**Crystals of space group I-4m2: band gaps**

Below are 9 crystals of space group I-4m2. The band gaps in the table come from G0W0@PBEsol calculations run in VASP. Before these calculations, the structures had been relaxed with PBE. The mean atomic mass is given by the composition, so it does not come out of the calculations.

\begin{tabular}{lrr}
\hline
crystal & mean atomic mass (u) & band gap (eV) \\
\hline
ZrGeO4 & 37.98 & 4.6 \\
AlGa2As2P & 57.87 & 1.9 \\
AlGa2P3 & 43.23 & 2.2 \\
ZrHfO4 & 55.62 & 5.9 \\
Sc2GeSe4 & 68.35 & 1.5 \\
ZrTiO4 & 33.85 & 3.8 \\
Al3As2P & 43.63 & 2.1 \\
Ga3As2P & 65.00 & 1.3 \\
Al3AsP2 & 36.30 & 2.2 \\
\hline
\end{tabular}

There is a tendency for the mean atomic mass to be lower where the band gap is larger. ZrHfO4 and Al3AsP2 go against this: the band gap of ZrHfO4 is larger (5.9 eV against 2.2 eV), yet its mean atomic mass is higher (55.62 u against 36.30 u). The mean band gap is 4.8 eV among the 3 crystals that contain oxygen and 1.9 eV among the others.